Net spin moment per atom and band gap on the k-point mesh results for crystals that contain iron

The following net spin moment per atom and band gap on the k-point mesh values were obtained from VASP calculations with r2SCAN. The set comprised 8 crystals that contain iron. Before these calculations, all structures were relaxed with PBE+U. A gap below 0.1 eV counts as zero.

| crystal | structure | net moment per atom (μB) | gap on the k-point mesh (eV) |
|---|---|---|---|
| Fe2RhO4 | spinel | 1.401 | 0.0 |
| GaCd4FeO7 | P6_3/mmc | 0.385 | 0.5 |
| Li3V4FeO12 | C2 | 0.150 | 0.5 |
| MnFeSb2O6 | C2/c | 0.100 | 0.4 |
| YFeRe2O8 | P2/c | 0.083 | 0.0 |
| VFeO4 | Cmcm | 0.000 | 1.7 |
| MgFeF5 | C2/c | 0.000 | 2.5 |
| BaAl2Fe2O7 | C2/c | 0.000 | 2.7 |

Crystals with a larger net spin moment per atom generally had a smaller band gap on the k-point mesh. GaCd4FeO7 and YFeRe2O8 went against this trend. GaCd4FeO7 had the larger net spin moment per atom of the two (0.385 μB against 0.083 μB), yet its band gap on the k-point mesh was larger: 0.5 eV against 0.0 eV.